Computed volume per atom, Fermi velocity and formation energy across crystals of space group R3m

The table lists the volume per atom, Fermi velocity and formation energy of 7 crystals of space group R3m, calculated with PBE in SIESTA.

```
crystal  volume per atom (Å³)  mean Fermi velocity (×10⁵ m/s)  formation energy (eV/atom)
InBSb2                   27.3                           4.340                       0.411
FeAuSe2                  24.3                           2.032                       0.170
MgIrAs2                  24.3                           4.643                       0.113
AlCoAg                   14.7                           3.125                       0.067
ZnSiAsP                  21.4                           3.947                      −0.029
Hf2GeSn                  22.5                           2.834                      −0.199
ZnCuO2                   12.0                           2.257                      −0.996
```

Of all entries, InBSb2 has the highest formation energy, 0.411 eV/atom, and ZnCuO2 the lowest, −0.996 eV/atom. Crystals with a higher formation energy mostly have a larger volume per atom as well, though not without exception. The tendency does not hold for AlCoAg and Hf2GeSn. With 0.067 eV/atom against −0.199 eV/atom, AlCoAg leads in formation energy, while its volume per atom of 14.7 Å³ is smaller than the 22.5 Å³ of Hf2GeSn.